## Net spin moment per atom, surface energy and density of states near the Fermi level for films that contain copper

Below you will find 12 films that contain copper. Their net spin moment per atom, surface energy and density of states near the Fermi level were computed with PBE in SIESTA 5.4.2.

```
crystal         crystal structure   film  net moment per atom (μB)  surface energy (J/m²)  DOS within 0.2 eV of the Fermi level (states/eV per atom)
BaCoCuAs2(100)              I-4m2  4.1 Å                      0.05                   0.75                                                      0.680
Ni2Cu5(11-20)                R-3m  6.3 Å                      0.12                   2.13                                                      0.726
CuRh2(101)                 I4/mcm  5.5 Å                      0.16                   1.80                                                      1.774
CoCu2Ag(110)               P4/mmm  5.7 Å                      0.44                   1.57                                                      0.817
CoCu2(100)                 I4/mmm  3.7 Å                      0.60                   2.19                                                      0.645
FeCuSe2(11-20)               P3m1  5.9 Å                      0.63                   0.20                                                      0.511
FeCu3(110)                 P4/mmm  3.6 Å                      0.77                   1.94                                                      0.580
MnAlInCu(110)                P4mm  8.4 Å                      0.80                   1.04                                                      0.505
CoNiCu(11-20)                P3m1  5.0 Å                      0.84                   2.51                                                      1.149
CoCu(11-20)               WC type  8.7 Å                      0.85                   2.33                                                      1.040
Co2CuAg(110)                 P4mm  5.7 Å                      0.91                   1.69                                                      0.763
MnCu(11-20)                  R-3m  7.7 Å                      1.76                   1.79                                                      0.776
```

Among these crystals, MnCu(11-20) has the largest net spin moment per atom (1.76 μB) and BaCoCuAs2(100) the smallest (0.05 μB). In this table there is no clear relation between surface energy and net spin moment per atom. Compare CuRh2(101) and MnCu(11-20). Their surface energy is close (1.80 J/m² versus 1.79 J/m²), while their net spin moment per atom is not (0.16 μB versus 1.76 μB).